### Transverse speed of sound, shear modulus and bulk modulus calculated for crystals of space group Pm-3m that contain tellurium

The table below lists the transverse speed of sound, shear modulus and bulk modulus of 10 crystals of space group Pm-3m that contain tellurium. All values were calculated with PBE in GPAW 26.7.0.

```
crystal   transverse speed of sound (km/s)  shear modulus (GPa)  bulk modulus (GPa)
Ge4TeS3                                3.0                 45.0                58.2
Ge4Te3S                                2.7                 42.3                51.4
Ba4TeSe3                               2.0                 19.9                33.3
Pb4TeS3                                1.9                 26.9                46.9
SnPb3Te4                               1.8                 24.5                38.3
Pb4Te3S                                1.8                 24.3                40.1
SrPb3Te4                               1.7                 20.9                37.1
Ba3PbTe4                               1.7                 16.3                29.8
BaPb3Te4                               1.6                 18.9                35.2
Te                                     1.4                 11.9                51.0
```

In most cases, a higher transverse speed of sound goes together with a higher shear modulus. One exception: Ba4TeSe3 has a higher transverse speed of sound than SnPb3Te4 (2.0 km/s against 1.8 km/s), while the shear modulus of Ba4TeSe3 is lower (19.9 GPa against 24.5 GPa). Taking the 4 crystals that contain sulfur as one group, their mean transverse speed of sound is 2.4 km/s. The remaining crystals have a mean of 1.7 km/s.